Listed here are 6 crystals that contain zinc with their net spin moment per atom, formation energy and mean nearest-neighbour distance, each obtained from a PBE calculation in the unnamed plane-wave code.

| crystal | structure | net moment per atom (μB) | formation energy (eV/atom) | mean nearest-neighbour distance (Å) |
|---|---|---|---|---|
| VZn2Ge | P4/mmm | 0.229 | 0.0124 | 2.68 |
| MnZnSe2 | R3m | 1.250 | −0.5369 | 2.50 |
| ZnCrAlS4 | Imma | 0.429 | −0.9078 | 2.37 |
| Mg2ZnCuO4 | R3m | 0.125 | −1.7139 | 2.13 |
| Mn6Zn2BN | P4/mmm | 1.389 | −0.0862 | 2.08 |
| ZnCuF4 | I4/mcm | 0.167 | −1.8131 | 1.97 |

In general, the mean nearest-neighbour distance is larger where the formation energy is higher, with some exceptions. The trend does not hold for Mn6Zn2BN and ZnCrAlS4. Although Mn6Zn2BN has the higher formation energy (−0.0862 eV/atom against −0.9078 eV/atom), its mean nearest-neighbour distance is smaller: 2.08 Å against 2.37 Å.